**Maximum atomic spin moment and lattice parameter a: values for crystals of space group P4_2nm that contain fluorine**

The following entries cover 15 crystals of space group P4_2nm that contain fluorine. Their maximum atomic spin moment and lattice parameter a are calculated values, obtained with PBE+U in VASP. The mean atomic mass requires no calculation beyond the formula itself.

```
crystal   mean atomic mass (u)  max. spin moment of an atom (μB)  a (Å)
NiAgRhF6                  42.6                               1.9  5.001
NaFePdF6                  33.2                               4.4  4.990
LiFeRhF6                  31.1                               3.8  4.754
CoNiF6                    29.0                               1.8  4.649
NaZnCoF6                  29.0                               3.3  4.844
VMnAuF6                   46.3                               4.7  5.109
MnAlAgF6                  33.8                               4.7  5.002
LiCoPdF6                  31.8                               2.8  4.705
MnCoNiF6                  31.8                               4.7  4.814
NaCrNiF6                  27.5                               2.9  4.847
FeCuPdF6                  37.8                               4.3  4.930
FeAgRhF6                  42.3                               3.8  5.033
LiCo2F6                   26.5                               3.2  4.660
CoCuAgF6                  38.3                               2.9  4.846
NaNi2F6                   28.3                               2.3  4.803
```

There is a general tendency for the lattice parameter a to be larger in crystals with a higher mean atomic mass. The tendency does not hold for LiCoPdF6 and NaCrNiF6. With a mean atomic mass of 31.8 u, LiCoPdF6 exceeds NaCrNiF6 (27.5 u), while its lattice parameter a of 4.705 Å is smaller than the 4.847 Å of NaCrNiF6. A mean lattice parameter a of 4.706 Å is found for the 3 crystals that contain lithium, and one of 4.906 Å for the remainder. Such calculations leave open whether each of these crystals can be made, and some of them exist only on paper.